This table holds 12 selenium vacancies. The maximum shift of a host atom, outward shift of the neighbours and defect formation energy shown for each were calculated with MACE-MPA-0 in MACE.

```
crystal      crystal structure                                                                   defect  max. shift of a host atom (Å)  mean outward shift of neighbours (Å)  defect formation energy (eV)
GeSe2                    I-42d                                             Se vacancy, cell of 23 atoms                            0.6                                 -0.47                         0.802
BiSb3Te4Se2                  –              Se vacancy (next to 2 Bi and 4 Sb), sheet, cell of 19 atoms                            0.3                                 -0.13                         1.383
BiSb3Te3Se3                  –              Se vacancy (next to 2 Bi and 4 Sb), sheet, cell of 19 atoms                            0.3                                 -0.12                         1.499
PtTeSe                    P3m1                                             Se vacancy, cell of 26 atoms                            0.2                                  0.12                         1.512
Hg2SeS                    P3m1  Se vacancy, −0.75% biaxial strain in the (0001) plane, cell of 35 atoms                            0.5                                  0.48                         1.626
InCuSe2                  P-4m2                                             Se vacancy, cell of 31 atoms                            0.6                                  0.01                         2.000
SnPb3Se4                Pmn2_1                               Se vacancy (site 3 of 3), cell of 31 atoms                            0.3                                  0.04                         2.045
Rh3Pb2Se2                 R-3m                                             Se vacancy, cell of 27 atoms                            0.2                                 -0.03                         2.164
Ga5CuSe8                 P-42m                              Se vacancy (next to 3 Ga), cell of 27 atoms                            0.8                                 -0.51                         2.547
CdSe               zinc blende                                             Se vacancy, cell of 31 atoms                            0.8                                 -0.13                         2.810
Zn2SeS                   P-4m2      Se vacancy, −1% biaxial strain in the (001) plane, cell of 31 atoms                            0.7                                 -0.12                         3.355
ThSbSe                  P4/nmm                                             Se vacancy, cell of 23 atoms                            0.1                                  0.05                         4.209
```

The highest defect formation energy in the table belongs to the Se vacancy in ThSbSe (4.209 eV), the lowest to the Se vacancy in GeSe2 (0.802 eV). Among these crystals, knowing the defect formation energy tells me little about the maximum shift of a host atom.

For the defect energies, the defects are neutral and any atom added or removed is exchanged with its pure element.